The table lists the band gap and mean nearest-neighbour distance of 11 crystals that contain sulfur, calculated with rev-vdW-DF2 in VASP 6.6.1.

```
crystal            band gap (eV)  mean nearest-neighbour distance (Å)
Ti4TeSe4S3 (P3m1)          0.000                                2.521
In2SeS2 (P-3m1)            0.000                                2.513
Mo2Sn2Se3S5 (Cm)           0.000                                2.474
GaAgSeS (R3m)              0.000                                2.526
CuBiS2 (P3m1)              0.000                                2.412
ScGeSbS4 (R3m)             0.246                                2.570
GaSb3Te2SeS3 (Cm)          0.266                                2.677
Sb4Te4SeS (Cm)             0.288                                2.919
Ge3SnSe3S (R3m)            0.342                                2.709
Zr2HfTiS8 (P3m1)           0.368                                2.527
Hg4Se3S (Cc)               0.809                                2.526
```

Band gap and mean nearest-neighbour distance mostly rise together here. Compare Hg4Se3S and GaSb3Te2SeS3: the band gap is 0.809 eV against 0.266 eV, the mean nearest-neighbour distance 2.526 Å against 2.677 Å, so Hg4Se3S combines a larger band gap with a mean nearest-neighbour distance that is smaller.